**Table of distance to the site's neighbours and change in volume per atom for point defects in crystals that contain lead**

For 15 point defects in crystals that contain lead, the table gives the distance to the site's neighbours and change in volume per atom as calculated with PBEsol in GPAW.

| crystal | crystal structure | defect | mean distance to neighbours (Å) | change in volume (%) |
|---|---|---|---|---|
| ZrGePb2O6 | I4mm | 8.33% N | 2.0664 | 0.81 |
| Pb3O4 | P4_2/mbc | Sn-doped, cell of 28 atoms | 2.0922 | -1.53 |
| PbTiO3 | P4mm | F-doped, cell of 30 atoms | 2.0996 | -1.70 |
| BaFe2PbO6 | P4/mmm | 16.7% F | 2.1917 | 3.11 |
| SiGe2Pb | Pmm2 | 12.5% P | 2.5723 | 0.47 |
| SiSn2Pb | Pmm2 | 25% In | 2.6991 | -1.73 |
| Li3Pb | Fm-3m | Ag-doped, cell of 32 atoms | 2.8454 | -0.94 |
| Pb2TeS | R-3m | P-doped, cell of 28 atoms | 2.8933 | -1.13 |
| CdPbSeS | R3m | Bi-doped, cell of 28 atoms | 2.9084 | -0.05 |
| Pb3TeSe2 | P-3m1 | 16.7% Ga, −1.5% biaxial strain in the (0001) plane | 2.9334 | -3.10 |
| Sn4Pb2Te3Se3 | P2/m | Au-doped, cell of 24 atoms | 2.9350 | -2.36 |
| SnPb3Se4 | Pm-3m | 12.5% Cl | 3.0761 | 0.44 |
| PbCl2 | Pnma | 12.5% Sb | 3.0914 | 2.66 |
| PbTe | rock salt | Bi-doped, cell of 32 atoms | 3.1864 | -0.50 |
| YPb3 | Cu3Au type | 12.5% Ca | 3.4068 | 0.62 |

The distance to the site's neighbours ranges from 2.0664 Å for ZrGePb2O6 with 8.33% N to 3.4068 Å for YPb3 with 12.5% Ca. The distance to the site's neighbours does not follow the change in volume per atom in any clear way here. The 4 crystals that contain oxygen have a mean distance to the site's neighbours of 2.1125 Å, the others one of 2.9589 Å.